We ran TPSS calculations in VASP 6.6.1 for 10 crystals that contain copper. The table shows the resulting formation energy, mean nearest-neighbour distance and density. Note on the mass column: these values come from the formulas, not from the calculations.

| crystal | structure | mean atomic mass (u) | formation energy (eV/atom) | mean nearest-neighbour distance (Å) | density (g/cm³) |
|---|---|---|---|---|---|
| NbCu3S4 | P-43m | 51.5 | -0.513 | 2.348 | 4.042 |
| SrGaCuP2 | I-4m2 | 56.6 | -0.583 | 2.605 | 4.880 |
| TaCu3S4 | P-43m | 62.5 | -0.537 | 2.340 | 4.885 |
| BaGaCuP2 | I-4m2 | 66.5 | -0.612 | 2.629 | 5.384 |
| MgCuSn | half-Heusler | 68.9 | -0.153 | 2.682 | 5.777 |
| Al5Ni4Cu | P4/m | 43.3 | -0.584 | 2.488 | 5.974 |
| MnAlCu2 | Heusler | 52.3 | -0.136 | 2.543 | 6.857 |
| TiCu3 | Cu3Au type | 59.6 | 0.134 | 2.646 | 7.555 |
| Ni4CuSn5 | P4/m | 89.2 | 0.001 | 2.709 | 8.988 |
| Cu3Ag | Cu3Au type | 74.6 | 0.080 | 2.632 | 9.611 |

Cu3Ag has the highest density here (9.611 g/cm³). NbCu3S4 has the lowest (4.042 g/cm³). Where the density is higher, the formation energy is usually higher too. BaGaCuP2 breaks the pattern when set beside NbCu3S4. Its density is higher (5.384 g/cm³ against 4.042 g/cm³). Its formation energy, however, is lower (-0.612 eV/atom against -0.513 eV/atom). The tendency also fails for Al5Ni4Cu and TaCu3S4. Al5Ni4Cu has a higher density than TaCu3S4 (5.974 g/cm³ vs. 4.885 g/cm³). Its formation energy, however, is lower than that of TaCu3S4 (-0.584 eV/atom vs. -0.537 eV/atom).